### Results for films that contain nickel: mean nearest-neighbour distance and surface energy

Calculations with PET-OMat-S in UPET gave the mean nearest-neighbour distance and surface energy shown below for 14 films that contain nickel.

```
crystal          crystal structure    film  mean nearest-neighbour distance (Å)  surface energy (J/m²)
Ni3Sb4(001)                   C2/m  15.7 Å                               2.5637                  0.432
In2Ni3Sb2(001)                C2/m   9.9 Å                               2.5438                  0.592
Ga4Ni3(001)                   C2/m  13.7 Å                               2.4065                  1.079
Al3NiCu2(10-10)              P-3m1  10.7 Å                               2.4910                  1.341
Al2Ni(11-20)             CdI2 type   7.0 Å                               2.4141                  1.363
FeNiSi4(11-20)                R-3m   5.7 Å                               2.3064                  1.510
NiSi(100)                     Pnma   5.1 Å                               2.2847                  1.959
Fe2NiRu(110)                P4/mmm   8.4 Å                               2.4485                  2.055
VNiSi(110)            half-Heusler   5.7 Å                               2.3200                  2.076
MnFe2Ni3(001)                 P2/m  18.2 Å                               2.4827                  2.118
Fe3CoNi2(110)                 Pmmm   8.2 Å                               2.4711                  2.135
Fe2Ni(110)                  I4/mmm   5.3 Å                               2.4592                  2.478
FeNi(110)                   P4/mmm   8.9 Å                               2.4807                  2.485
VNi2(100)                     Immm   6.2 Å                               2.4117                  2.663
```

Sorting by surface energy gives no clear ordering of the mean nearest-neighbour distance.